Band gaps across crystals of space group P4/mmm

I ran r2SCAN calculations in Quantum ESPRESSO on 9 crystals of space group P4/mmm, and the table below collects their band gaps. The column for mean atomic mass is derived from each formula, not computed.

| crystal | band gap (eV) | mean atomic mass (u) |
|---|---|---|
| TiMoCN | 0.0 | 42.5 |
| Na2IBr | 4.6 | 63.2 |
| RbWP2F | 0.0 | 70.1 |
| Sr2ZrTiO6 | 2.9 | 41.0 |
| La2ScAlO6 | 3.3 | 44.6 |
| YSc2P3 | 0.0 | 45.3 |
| HfTiCN | 0.0 | 63.1 |
| K2IBr | 4.7 | 71.2 |
| Ag2IBr | 1.1 | 105.6 |

The 3 crystals that contain bromine have a mean band gap of 3.5 eV. The others average 1.0 eV. Sorting by band gap does not bring the mean atomic mass into any recognisable order.